Listed here are 7 films with (0001) faces with their electron affinity and band gap. I obtained every value from r2SCAN+D4 calculations run in VASP. All structures used here had first been relaxed with PBEsol.

\begin{tabular}{lrrrr}
\hline
crystal & crystal structure & film & electron affinity (eV) & band gap (eV) \\
\hline
Rb3Sb(0001) & P6\_3/mmc & 22.3 Å & 1.6 & 0.516 \\
In2O3(0001) & R-3c & 9.7 Å & 4.8 & 1.963 \\
Lu2S3(0001) & R-3c & 6.0 Å & 2.8 & 2.097 \\
Si3N4(0001) & P6\_3/m & 7.3 Å & 3.6 & 2.358 \\
SiO2(0001) & P3\_221 & 9.1 Å & 4.4 & 4.325 \\
LaCl3(0001) & P6\_3/m & 8.6 Å & 2.9 & 4.492 \\
Al2O3(0001) & R-3c & 6.5 Å & 1.5 & 5.958 \\
\hline
\end{tabular}

Of all entries, Al2O3(0001) shows the largest band gap (5.958 eV) and Rb3Sb(0001) the smallest (0.516 eV). There is no evident tendency linking band gap and electron affinity among these entries. Mean band gap: 4.082 eV for the 3 crystals that contain oxygen, 2.366 eV for the rest.